I ran optB88-vdW calculations in SIESTA 5.4.2 for 7 crystals that contain silver and collected their density, formation energy and mean nearest-neighbour distance in the table below. I did not calculate the mean atomic mass. It is fixed by the formula of each crystal.

| crystal | structure | density (g/cm³) | mean atomic mass (u) | formation energy (eV/atom) | mean nearest-neighbour distance (Å) |
|---|---|---|---|---|---|
| In2Ag3Au3 | Pmm2 | 12.355 | 143.0 | 0.02 | 2.9230 |
| ZnAgPt2 | Pmmm | 14.848 | 140.9 | -0.28 | 2.7363 |
| Ag3Bi | Cu3Au type | 10.429 | 133.1 | 0.09 | 3.1066 |
| InAg | CsCl type | 8.426 | 111.3 | 0.06 | 3.0547 |
| In2Cu2Ag3Au | Pmm2 | 10.162 | 109.7 | 0.15 | 2.8146 |
| Ca2InAgSe4 | I-42m | 4.038 | 77.3 | -1.13 | 2.7002 |
| CuAg3O2 | R-3m | 6.760 | 69.9 | -0.29 | 1.9709 |

Sorting by mean nearest-neighbour distance roughly sorts by formation energy too, since larger mean nearest-neighbour distances tend to come with higher formation energies. One pair that does not fit is InAg (mean nearest-neighbour distance 3.0547 Å, formation energy 0.06 eV/atom) and In2Cu2Ag3Au (mean nearest-neighbour distance 2.8146 Å, formation energy 0.15 eV/atom). The mean nearest-neighbour distance of InAg is larger, and still its formation energy is lower.

ZnAgPt2 and Ca2InAgSe4 have nearly the same mean nearest-neighbour distance (2.7363 Å and 2.7002 Å) but clearly different formation energies: -0.28 eV/atom and -1.13 eV/atom. The mean nearest-neighbour distance ranges from 1.9709 Å for CuAg3O2 to 3.1066 Å for Ag3Bi.